For 9 crystals that contain copper, we calculated the formation energy, Fermi velocity and mean nearest-neighbour distance with LDA, using CP2K 2026.2, and collect the results in the following table.

```
crystal,structure,formation energy (eV/atom),mean Fermi velocity (×10⁵ m/s),mean nearest-neighbour distance (Å)
ZnCu,P4/mmm,-0.11,13.70,2.5265
ZnCu,R-3m,-0.08,11.81,2.5494
ZnGaCu,Pmmm,0.00,10.88,2.4570
In2CuAg,Pmm2,0.10,9.30,2.7697
AlCuTe2,Amm2,-0.09,9.17,2.6579
ZnCuO2,P4mm,-0.89,5.39,1.9387
Al2CoCu,P4/mmm,-0.45,4.50,2.4485
MgCuPI,Pmm2,-0.32,3.49,2.4065
MgCuPI,R3m,-0.43,3.26,2.5366
```

Looking down the table, one sees that the mean nearest-neighbour distance mostly follows the formation energy: crystals with a higher formation energy usually have a larger mean nearest-neighbour distance. The trend does not hold for ZnGaCu and AlCuTe2. Although ZnGaCu has the higher formation energy of the two (0.00 eV/atom against -0.09 eV/atom), its mean nearest-neighbour distance is smaller than that of AlCuTe2 (2.4570 Å against 2.6579 Å). The formation energy ranges from -0.89 eV/atom for ZnCuO2 to 0.10 eV/atom for In2CuAg.